Listed are 12 crystals that contain antimony and their Poisson's ratio, transverse speed of sound and volume per atom. The calculations used SevenNet-l3i5 and were carried out in SevenNet 0.13.0.

```json
[
  {"crystal": "Cd3Sb2", "structure": "Pn-3m", "Poisson's ratio": 0.40, "transverse speed of sound (km/s)": 1.1, "volume per atom (Å³)": 32.792},
  {"crystal": "GaTlSb2", "structure": "P-4m2", "Poisson's ratio": 0.37, "transverse speed of sound (km/s)": 1.3, "volume per atom (Å³)": 34.443},
  {"crystal": "Li2BiSbO6", "structure": "R3", "Poisson's ratio": 0.36, "transverse speed of sound (km/s)": 1.9, "volume per atom (Å³)": 12.436},
  {"crystal": "CdSiSbAs", "structure": "I2_12_12_1", "Poisson's ratio": 0.35, "transverse speed of sound (km/s)": 1.7, "volume per atom (Å³)": 27.965},
  {"crystal": "Al4InSb5", "structure": "Cm", "Poisson's ratio": 0.34, "transverse speed of sound (km/s)": 1.9, "volume per atom (Å³)": 31.404},
  {"crystal": "TaSbO5", "structure": "C2/m", "Poisson's ratio": 0.32, "transverse speed of sound (km/s)": 3.4, "volume per atom (Å³)": 14.130},
  {"crystal": "Al3SbAs2", "structure": "C222", "Poisson's ratio": 0.31, "transverse speed of sound (km/s)": 2.7, "volume per atom (Å³)": 26.111},
  {"crystal": "Al2Ga2InSb5", "structure": "C2", "Poisson's ratio": 0.30, "transverse speed of sound (km/s)": 1.9, "volume per atom (Å³)": 31.166},
  {"crystal": "GdSb", "structure": "rock salt", "Poisson's ratio": 0.30, "transverse speed of sound (km/s)": 1.9, "volume per atom (Å³)": 30.816},
  {"crystal": "SbNO", "structure": "I2_12_12_1", "Poisson's ratio": 0.28, "transverse speed of sound (km/s)": 1.7, "volume per atom (Å³)": 20.460},
  {"crystal": "Mg2BiSb3O12", "structure": "Cmm2", "Poisson's ratio": 0.27, "transverse speed of sound (km/s)": 3.5, "volume per atom (Å³)": 12.065},
  {"crystal": "Al2GaInSbP3", "structure": "P1", "Poisson's ratio": 0.27, "transverse speed of sound (km/s)": 2.9, "volume per atom (Å³)": 24.380}
]
```

The volume per atom ranges from 12.065 Å³ for Mg2BiSb3O12 to 34.443 Å³ for GaTlSb2. The transverse speed of sound mostly runs against the volume per atom. A larger volume per atom usually comes with a lower transverse speed of sound.

Al4InSb5 and CdSiSbAs go against this. Although Al4InSb5 has the larger volume per atom of the two (31.404 Å³ and 27.965 Å³), its transverse speed of sound of 1.9 km/s is higher than the 1.7 km/s of CdSiSbAs. Of the crystals listed, 4 contain oxygen. Their mean volume per atom is 14.773 Å³, while the remaining crystals average 29.885 Å³.